Electronic permittivity, mean nearest-neighbour distance and static permittivity of crystals of three elements

Listed below are the electronic permittivity, mean nearest-neighbour distance and static permittivity of 11 crystals of three elements. The values were calculated with Quantum ESPRESSO at the PBEsol level.

```
crystal	structure	electronic relative permittivity	mean nearest-neighbour distance (Å)	static relative permittivity
AlGa3P4	Pmm2	10.0	2.356	12.1
Mg2TeSe	Cm	5.3	2.632	7.9
CdHF	half-Heusler	5.3	2.293	20.6
Al3InN4	Cm	5.3	1.920	9.7
MgZnS2	P3m1	5.1	2.351	8.0
MgZnS2	P-4m2	5.0	2.359	7.8
AlBN2	R3m	4.8	1.642	9.9
Cs2SeBr6	Fm-3m	4.5	2.842	8.2
ZrHfO4	I-4m2	4.3	2.061	14.1
MgZnO2	I-42d	3.8	1.970	7.5
BaSr2Cl6	P-6	3.4	3.014	11.7
```

The static permittivities range from 7.5 for MgZnO2 to 20.6 for CdHF. The electronic permittivity and the static permittivity of the listed crystals do not appear to be correlated in any clear way.